The values in the table were not taken from experiment but calculated with PBEsol in GPAW 26.7.0: they gave the electron affinity, surface energy, ionisation energy and band gap of 10 films that contain selenium.

| crystal | crystal structure | film | electron affinity (eV) | surface energy (J/m²) | ionisation energy (eV) | band gap (eV) |
|---|---|---|---|---|---|---|
| Cd5HgTe3Se3(010) | Cm | 13.4 Å | 4.493 | 0.3 | 5.322 | 0.8 |
| CsGaSe3(010) | P2_1/c | 6.4 Å | 2.338 | 0.1 | 4.350 | 2.0 |
| CaSe(110) | rock salt | 6.2 Å | 2.825 | 0.9 | 3.996 | 1.2 |
| GaAuTeSe(11-20) | R3m | 4.3 Å | 3.825 | 0.1 | 5.463 | 1.6 |
| PbSe(110) | rock salt | 4.3 Å | 3.312 | 0.3 | 4.821 | 1.5 |
| Pb5SeS4(010) | Immm | 11.9 Å | 3.427 | 0.2 | 4.423 | 1.0 |
| HgSe(10-10) | P3_121 | 6.1 Å | 4.520 | 0.3 | 5.327 | 0.8 |
| CdPbSeS(11-20) | R3m | 10.4 Å | 3.698 | 0.3 | 5.208 | 1.5 |
| InAgSe2(11-20) | P3m1 | 4.3 Å | 3.917 | 0.2 | 5.676 | 1.8 |
| KVSe2(001) | C2/c | 7.8 Å | 3.782 | 0.8 | 4.052 | 0.3 |

Crystals with a larger electron affinity mostly had a higher ionisation energy as well, though the tendency was not strict. One exception was KVSe2(001). Its electron affinity of 3.782 eV was larger than the 3.312 eV of PbSe(110), but its ionisation energy of 4.052 eV was lower than the 4.821 eV of PbSe(110). Nearly equal electron affinities did not mean similar ionisation energies: GaAuTeSe(11-20) and KVSe2(001), at 3.825 eV and 3.782 eV, had ionisation energies of 5.463 eV and 4.052 eV.